With PBEsol in GPAW, the maximum atomic spin moment and change in volume per atom were calculated for 6 point defects in crystals that contain silicon. The table collects the results.

```
crystal   crystal structure                                              defect  max. spin moment of an atom (μB)  change in volume (%)
SiGe2                  Imm2                          Mn-doped, cell of 30 atoms                             3.052                 0.129
SiGe                    R3m  6.25% Mn, +2.4% biaxial strain in the (0001) plane                             2.954                -0.644
TaSiAs               P4/nmm                          Mn-doped, cell of 24 atoms                             2.108                -1.152
Si3N4                 Fd-3m                                            16.7% Fe                             1.721                 1.266
Si2Ge3Sn               Imm2                           V-doped, cell of 30 atoms                             1.133                -2.048
Si5GeN8                  Pm                                             6.25% C                             0.225                 1.286
```

Of all entries, Si5GeN8 with 6.25% C has the largest change in volume per atom (1.286 %) and V-doped Si2Ge3Sn the smallest (-2.048 %). Sorting the entries by change in volume per atom does not put them in any recognisable order of maximum atomic spin moment. For Si3N4 with 16.7% Fe the change in volume per atom is 1.266 %, for Si5GeN8 with 6.25% C it is 1.286 %, almost the same. The maximum atomic spin moment differs clearly, with 1.721 μB for Si3N4 with 16.7% Fe and 0.225 μB for Si5GeN8 with 6.25% C.